### Computed basal-plane product of resistivity and mean free path, electron–phonon coupling constant and electron mean free path at 300 K: crystals that contain hafnium

We calculated the basal-plane product of resistivity and mean free path, electron–phonon coupling constant and electron mean free path at 300 K for 9 crystals that contain hafnium and collected the results in the table below. The method was PBEsol, and the program was the unnamed code. The mean atomic mass depended only on the formula, so it was not part of the calculated results.

\begin{tabular}{lrrrr}
\hline
crystal & basal-plane product of resistivity and mean free path (×10⁻¹⁶ Ω m²) & electron–phonon coupling λ & mean atomic mass (u) & electron mean free path at 300 K (nm) \\
\hline
Hf3N2 (R-3m) & 25.0 & 0.317 & 112.70 & 6 \\
HfWC2 (P-3m1) & 13.6 & 0.829 & 96.59 & 3 \\
HfTaC2 (P-3m1) & 12.3 & 0.738 & 95.87 & 4 \\
Hf3C2N (P-3m1) & 13.2 & 0.276 & 95.58 & 16 \\
HfMoC (P3m1) & 17.3 & 0.637 & 95.48 & 2 \\
ZrHf2CN2 (P3m1) & 8.7 & 0.617 & 81.37 & 7 \\
Hf2TiN3 (P-3m1) & 7.4 & 0.720 & 74.48 & 5 \\
ZrHfTiN3 (I4mm) & 6.3 & 0.845 & 59.93 & 4 \\
HfTi2N3 (P-3m1) & 7.8 & 0.652 & 52.71 & 5 \\
\hline
\end{tabular}

The largest electron–phonon coupling constant in the table belonged to ZrHfTiN3, with 0.845, and the smallest to Hf3C2N, with 0.276. Next we compared the electron mean free path at 300 K with the electron–phonon coupling constant. Crystals with a longer electron mean free path at 300 K mostly had a smaller electron–phonon coupling constant, though not in every case. The trend breaks for HfTaC2 and HfMoC. Although the electron mean free path at 300 K of HfTaC2 is longer (4 nm, compared with 2 nm for HfMoC), the electron–phonon coupling constant of HfTaC2 is larger (0.738, compared with 0.637).